# Volume per atom and density for crystals that contain titanium

For 13 crystals that contain titanium, UPET calculations at the PET-OMat-S level give the volume per atom and density shown below. Mean atomic masses are fixed by the formulas and need no calculation.

```
crystal                    volume per atom (Å³)  mean atomic mass (u)  density (g/cm³)
TiMnCo4Sn2 (P4/nmm)                      13.788                 71.99              8.7
TiAl2Co2W (Pm)                           13.419                 67.26              8.3
TiAl3CuPt (Amm2)                         14.757                 64.57              7.3
Ti4Co5Ni (P4/mmm)                        12.686                 54.48              7.1
La2MgTiO6 (R-3)                          12.420                 44.60              6.0
BaTiO3 (cubic perovskite)                13.124                 46.64              5.9
HfTiNbVO8 (Pm)                           11.707                 41.52              5.9
Ti2MoSiC2 (P-6m2)                        11.968                 40.63              5.6
HfTi2RuO8 (P2)                           12.440                 41.94              5.6
TiVSi3Ge (C2)                            13.951                 42.62              5.1
ZrTiO4 (I4_1/amd)                        12.578                 33.85              4.5
Ti3VSi4 (Pm)                             14.468                 38.36              4.4
Ti2NiS4 (C2/m)                           16.031                 40.38              4.2
```

In this table, mean atomic mass and volume per atom show no clear relation. The mean atomic mass of Ti2MoSiC2 (40.63 u) is close to that of Ti2NiS4 (40.38 u). Their volumes per atom, 11.968 Å³ and 16.031 Å³, are not. Averaged over the 5 crystals that contain oxygen, the volume per atom is 12.454 Å³. Over the remaining crystals it is 13.883 Å³. The largest volume per atom belongs to Ti2NiS4 (16.031 Å³), the smallest to HfTiNbVO8 (11.707 Å³).